Listed are 10 crystals of two elements with their Poisson's ratio, volume per atom, Young's modulus and elastic constant C12, as calculated in UPET with PET-OMat-S.

```
crystal    structure  Poisson's ratio  volume per atom (Å³)  Young's modulus (GPa)  C12 (GPa)
Fe4Pd         I4/mmm           0.3720                  12.6                 129.93     129.54
CoRh       NiAs type           0.1945                  12.7                 243.32      65.87
HfFe2    cubic Laves           0.2571                  14.0                 166.20      77.48
PdSi       CsCl type           0.4510                  14.3                  48.84     156.13
Ir7W           Fm-3m           0.2534                  14.6                 509.71     242.67
Si9C             I-4           0.2204                  17.9                 166.66      52.57
ScS        NiAs type           0.2754                  18.2                 122.60      38.20
MgAg       CsCl type           0.3031                  18.5                  73.50      53.61
Nb3Bi          Pm-3n           0.3807                  19.6                 103.42     108.84
Cd3Sb2         Pn-3m           0.4699                  32.3                   7.19      38.67
```

The highest Poisson's ratio was found for Cd3Sb2, at 0.4699. The lowest Poisson's ratio was that of CoRh, at 0.1945. On the whole, a higher Young's modulus went with a lower Poisson's ratio in this table. The comparison of Fe4Pd with ScS ran the other way. With 129.93 GPa against 122.60 GPa, Fe4Pd had the higher Young's modulus, yet its Poisson's ratio of 0.3720 was higher than the 0.2754 of ScS.